The table lists the volume per atom, transverse speed of sound and Poisson's ratio of 21 crystals of three elements, calculated with EAM in LAMMPS 22 Jul 2025.

```
crystal            volume per atom (Å³)  transverse speed of sound (km/s)  Poisson's ratio
CuPtMo6 (Pm-3)                    15.73                             3.014             0.31
CoNi2Cu (Pmm2)                    11.17                             2.911             0.30
CoNi2Cu (R-3m)                    11.18                             2.892             0.30
TiTaMo2 (Pmmm)                    16.55                             2.842             0.32
Al8CoNi3 (Pm-3m)                  14.91                             2.841             0.36
TiTaMo2 (P4mm)                    16.52                             2.839             0.31
Fe9CoPd2 (P4/mmm)                 12.06                             2.829             0.33
CoNiCu2 (Pmmm)                    11.38                             2.764             0.30
AlW2Mo (Imm2)                     16.32                             2.710             0.33
Ti2NiW (P4/mmm)                   15.59                             2.683             0.32
FeNi6Pd (P4/mmm)                  11.54                             2.676             0.32
Co6NiPt (P-6m2)                   11.35                             2.433             0.35
FeCo2Pd (P4/mmm)                  12.37                             2.399             0.35
FeCoPd (Imm2)                     12.66                             2.281             0.37
AlCoCu2 (R3m)                     12.79                             2.043             0.35
Fe3PdPt3 (R3)                     13.08                             1.880             0.39
Fe7NiPt8 (Cmmm)                   12.81                             1.868             0.38
Fe2NiPt (Pmm2)                    11.74                             1.861             0.38
Ta8CoNi3 (P422)                   15.50                             1.827             0.36
Ni2AgAu (C2/m)                    14.41                             1.736             0.38
AgAuPt2 (P2/m)                    15.57                             1.589             0.40
```

The volume per atom of TiTaMo2 (Pmmm), 16.55 Å³, is the largest volume per atom in the set. At the other end lies CoNi2Cu (Pmm2), with 11.17 Å³. Within the present data, the Poisson's ratio gives no clear indication of the volume per atom. A mean volume per atom of 16.28 Å³ is found for the 4 crystals that contain molybdenum, against 12.95 Å³ for the rest.